The table lists volume per atom, band gap and density for 13 crystals of four elements. All values were calculated with TPSS in VASP 6.6.1.

```
crystal	structure	volume per atom (Å³)	band gap (eV)	density (g/cm³)
KIn2SbC	P4mm	28.667	0.000	4.7
Al2GaInSb4	I-42m	31.099	0.634	4.8
In3SbAsP	Imm2	30.333	0.000	5.2
Sc2GaInO6	R3	11.626	3.262	5.3
BaGaCuP2	I-4m2	20.514	0.000	5.4
Ba2AlOsSe6	Fm-3m	25.316	0.000	6.3
BeCdPb2As4	I-42m	27.083	0.000	6.4
Ba2ScTaO6	Amm2	14.159	1.287	7.0
BaTaPO2	P4/mmm	17.337	0.000	7.3
Ba2TaGaO6	P4/mmm	13.415	1.226	7.7
CoNi2PtSi4	Pm	12.570	0.000	8.0
FeCo2NiB2	Fmm2	8.649	0.000	8.1
Cu2AgAu3Sn2	Pm	17.442	0.000	12.7
```

Where the density is higher, the volume per atom is usually smaller. The tendency fails for Cu2AgAu3Sn2 and Sc2GaInO6. The density is 12.7 g/cm³ for Cu2AgAu3Sn2 and 5.3 g/cm³ for Sc2GaInO6. The volume per atom is 17.442 Å³ for Cu2AgAu3Sn2 and 11.626 Å³ for Sc2GaInO6, so that of Cu2AgAu3Sn2 is larger. Cu2AgAu3Sn2 is denser than Sc2GaInO6 despite its larger volume per atom. The reason is the mean atomic mass. It is 133 u for Cu2AgAu3Sn2 and 37 u for Sc2GaInO6. Density equals this mass divided by the volume per atom. Of the crystals in the table, Cu2AgAu3Sn2 has the highest density, at 12.7 g/cm³. The lowest density belongs to KIn2SbC, at 4.7 g/cm³.